We calculated the mean nearest-neighbour distance and surface energy of 10 films with (110) faces with PET-MAD-S 1.6+D3(BJ), using UPET, and list them in the table.

```
crystal,crystal structure,film,mean nearest-neighbour distance (Å),surface energy (J/m²)
Ba2CaMoO6(110),Fm-3m,6.0 Å,2.0938,1.22
GaP(110),zinc blende,3.8 Å,2.2877,0.86
AlAs(110),zinc blende,18.2 Å,2.4354,1.00
TaP(110),I4_1md,5.9 Å,2.4510,2.70
KCl(110),rock salt,13.5 Å,3.0700,0.39
RbK2Cl3(110),I4/mmm,6.3 Å,3.1101,0.21
CdSnAs2(110),I-42d,6.5 Å,2.5902,0.72
TiPtGe(110),half-Heusler,8.4 Å,2.5119,2.37
InP(110),zinc blende,10.3 Å,2.5239,0.87
Ga2BiSb(110),I-42d,8.9 Å,2.6668,0.60
```

The highest surface energy belongs to TaP(110) (2.70 J/m²) and the lowest to RbK2Cl3(110) (0.21 J/m²). Crystals with a larger mean nearest-neighbour distance tend to have a lower surface energy.

One exception is TiPtGe(110), which has a larger mean nearest-neighbour distance than GaP(110) (2.5119 Å against 2.2877 Å) but a higher surface energy (2.37 J/m² against 0.86 J/m²). TaP(110) and Ba2CaMoO6(110) likewise break the trend: TaP(110) has the larger mean nearest-neighbour distance (2.4510 Å against 2.0938 Å), yet its surface energy of 2.70 J/m² is higher than the 1.22 J/m² found for Ba2CaMoO6(110). The comparison of AlAs(110) with TaP(110) shows that a similar mean nearest-neighbour distance (2.4354 Å and 2.4510 Å) does not imply a similar surface energy (1.00 J/m² and 2.70 J/m²).